Lattice parameter a and elastic constant C11 in a set of crystals of space group P3m1 that contain selenium

For 7 crystals of space group P3m1 that contain selenium, the lattice parameter a and elastic constant C11 were calculated with LDA, using CP2K, and the results are collected in the following table.

| crystal | a (Å) | C11 (GPa) |
|---|---|---|
| Pb2SeS | 4.964 | 58 |
| Bi2SbSe3 | 4.144 | 95 |
| Ga2TeSe | 3.894 | 89 |
| SnSeS | 3.722 | 126 |
| Ga4Se3S | 3.680 | 107 |
| TiSnSeS3 | 3.519 | 148 |
| SiSeS | 3.352 | 193 |

- The elastic constant C11 ranges from 58 GPa for Pb2SeS to 193 GPa for SiSeS.
- As the lattice parameter a increases, the elastic constant C11 mostly decreases.
- Compare Bi2SbSe3 with Ga2TeSe. The lattice parameter a is larger for Bi2SbSe3 (4.144 Å, against 3.894 Å), while the elastic constant C11 of Bi2SbSe3 is higher (95 GPa, against 89 GPa).